# Crystals that contain nickel: density and volume per atom

SevenNet calculations with SevenNet-l3i5 gave the density and volume per atom of the 13 crystals that contain nickel set out in the table.

| crystal | structure | density (g/cm³) | volume per atom (Å³) |
|---|---|---|---|
| HfNiF6 | Fm-3m | 4.4 | 16.43 |
| FeNi3 | I4/mmm | 8.8 | 10.96 |
| NiIrSi | half-Heusler | 11.2 | 13.85 |
| Mn2Ni3Pd3N2 | P4mm | 8.4 | 12.52 |
| AlNi | Cmcm | 5.7 | 12.48 |
| NiPt7Si4Ge4 | Pm | 12.0 | 15.78 |
| AlNiRhIr | R3m | 11.7 | 13.47 |
| NiGe | zinc blende | 5.9 | 18.37 |
| NiPtRu2 | C2/m | 13.7 | 13.80 |
| Fe2NiIr | P4/mmm | 12.0 | 12.52 |
| NiPdPt2Ge4 | Pm | 11.0 | 16.03 |
| LuNiBi | half-Heusler | 11.2 | 21.89 |
| Mn3In4Ni8Re | Pm-3m | 9.5 | 13.92 |

For density, the extremes are NiPtRu2 at 13.7 g/cm³ and HfNiF6 at 4.4 g/cm³, the former being the highest and the latter the lowest in the set. Density and volume per atom do not appear to be connected in any clear way across these crystals. Density is the mean atomic mass divided by the volume per atom. With mass in u and volume in Å³, multiplying by 1.6605 gives g/cm³. With a density of 11.0 g/cm³, NiPdPt2Ge4 is very near LuNiBi at 11.2 g/cm³. The volume per atom is another matter: 16.03 Å³ against 21.89 Å³.